**Table of ionisation energy, band gap and electron affinity for films with (11-20) faces**

In the table, 14 films with (11-20) faces are listed together with their ionisation energy, band gap and electron affinity, obtained from PBEsol calculations performed in GPAW.

| crystal | crystal structure | film | ionisation energy (eV) | band gap (eV) | electron affinity (eV) |
|---|---|---|---|---|---|
| LiCuBrCl(11-20) | P3m1 | 15.5 Å | 5.1 | 1.853 | 3.20 |
| ScInN2(11-20) | P3m1 | 7.1 Å | 4.7 | 1.350 | 3.30 |
| Mg2PCl(11-20) | P-6m2 | 4.5 Å | 5.3 | 1.941 | 3.35 |
| SiGe(11-20) | R-3m | 7.9 Å, H-capped | 4.6 | 1.110 | 3.44 |
| Si2Ge(11-20) | P3m1 | 7.8 Å, H-capped | 4.6 | 1.122 | 3.49 |
| ZnCdTe2(11-20) | P3m1 | 8.8 Å | 5.4 | 1.839 | 3.55 |
| Ge5Sn(11-20) | P3m1 | 6.2 Å, H-capped | 4.6 | 1.026 | 3.57 |
| AlAgO2(11-20) | R-3m | 8.6 Å | 5.2 | 1.460 | 3.71 |
| AlGaBi2(11-20) | P3m1 | 8.9 Å | 4.5 | 0.629 | 3.86 |
| GaP(11-20) | wurtzite | 9.6 Å | 5.5 | 1.585 | 3.87 |
| GeSnTeS(11-20) | R3m | 8.3 Å | 4.7 | 0.648 | 4.06 |
| InCuO2(11-20) | P3m1 | 3.4 Å | 5.1 | 0.848 | 4.26 |
| Ga2SbAs(11-20) | P3m1 | 6.2 Å | 5.0 | 0.451 | 4.59 |
| HgS(11-20) | wurtzite | 8.3 Å | 5.7 | 0.969 | 4.76 |

Of the crystals listed, Mg2PCl(11-20) has the largest band gap, 1.941 eV, and Ga2SbAs(11-20) has the smallest band gap, 0.451 eV. The band gaps roughly run against the electron affinities, with the smaller band gaps found mostly among the crystals of larger electron affinity.

Compare GaP(11-20) and SiGe(11-20): the electron affinity is larger for GaP(11-20) (3.87 eV against 3.44 eV), whereas the band gap of GaP(11-20) is larger (1.585 eV against 1.110 eV). This does not follow the tendency. ZnCdTe2(11-20) and Ge5Sn(11-20) have nearly the same electron affinity (3.55 eV and 3.57 eV) but clearly different band gaps (1.839 eV and 1.026 eV).